Here we compare 15 films with (110) faces that contain iron by their mean nearest-neighbour distance and surface energy. The values are not measured but calculated, with PET-OMat-S in UPET.

| crystal | crystal structure | film | mean nearest-neighbour distance (Å) | surface energy (J/m²) |
|---|---|---|---|---|
| FeRu2Pb(110) | Heusler | 4.4 Å | 2.55 | 1.1 |
| FeCoPt2(110) | Pmmm | 4.3 Å | 2.57 | 1.6 |
| AlFeCo2(110) | Heusler | 8.0 Å | 2.42 | 2.3 |
| GaFe2Co3(110) | P4/mmm | 8.0 Å | 2.41 | 2.0 |
| Al5Fe3(110) | P4/mmm | 6.2 Å | 2.48 | 1.8 |
| Fe3CoNiPt(110) | P4mm | 5.6 Å | 2.45 | 2.2 |
| MnFeNi2(110) | P4/mmm | 3.7 Å | 2.48 | 2.1 |
| Fe2Co(110) | Cmme | 4.6 Å | 2.39 | 2.6 |
| FeNi(110) | P4/mmm | 7.0 Å | 2.47 | 2.5 |
| FeCo2NiB2(110) | Fmm2 | 5.4 Å | 2.03 | 2.5 |
| Fe2CoPd(110) | P4/mmm | 7.8 Å | 2.46 | 2.0 |
| FeCo(110) | CsCl type | 5.9 Å | 2.42 | 2.3 |
| VFe(110) | CsCl type | 16.1 Å | 2.44 | 2.4 |
| Fe(110) | bcc | 11.9 Å | 2.45 | 2.6 |
| FeNiPt2(110) | Pmmm | 4.3 Å | 2.57 | 1.7 |

On the whole, the surface energy is lower where the mean nearest-neighbour distance is larger, though the tendency is not without exceptions. Compare FeNi(110) with GaFe2Co3(110). The mean nearest-neighbour distance of FeNi(110) is 2.47 Å, that of GaFe2Co3(110) 2.41 Å, and yet the surface energy of FeNi(110) (2.5 J/m²) is higher than that of GaFe2Co3(110) (2.0 J/m²). Al5Fe3(110) and FeNi(110) have nearly the same mean nearest-neighbour distance (2.48 Å and 2.47 Å), but clearly different surface energy (1.8 J/m² and 2.5 J/m²).